# Calculated formation energy and volume per atom of crystals of four elements

For 11 crystals of four elements, we calculated the formation energy and volume per atom with PBEsol in Quantum ESPRESSO 7.5, and the results are collected in the table below.

| crystal | structure | formation energy (eV/atom) | volume per atom (Å³) |
|---|---|---|---|
| K3NaBr2O | I4mm | −1.492 | 28.9 |
| Hf4Ni4SiPb3 | P-43m | −0.459 | 18.3 |
| CsKPdF6 | F-43m | −2.115 | 18.2 |
| ZrWMoO8 | Cm | −2.451 | 16.5 |
| FeNi4CuS8 | F-43m | −0.443 | 14.5 |
| CaMoPb2O6 | Fm-3m | −1.879 | 14.0 |
| SrCaNb2O6 | P4/mmm | −2.879 | 12.8 |
| Al2GaAsN4 | I-42m | −0.527 | 11.9 |
| Hf2Ta3V2C7 | R3m | −0.714 | 10.7 |
| SrAl2PbO6 | R32 | −2.375 | 10.7 |
| Li2FeCoO4 | C2/m | −1.606 | 7.9 |

- Comparing the volume per atom with the formation energy across the table reveals no clear trend.
- The volume per atom ranges from 7.9 Å³ for Li2FeCoO4 to 28.9 Å³ for K3NaBr2O.
- The volume per atom hardly distinguishes Hf4Ni4SiPb3 (18.3 Å³) from CsKPdF6 (18.2 Å³), but the formation energy does, at −0.459 eV/atom and −2.115 eV/atom.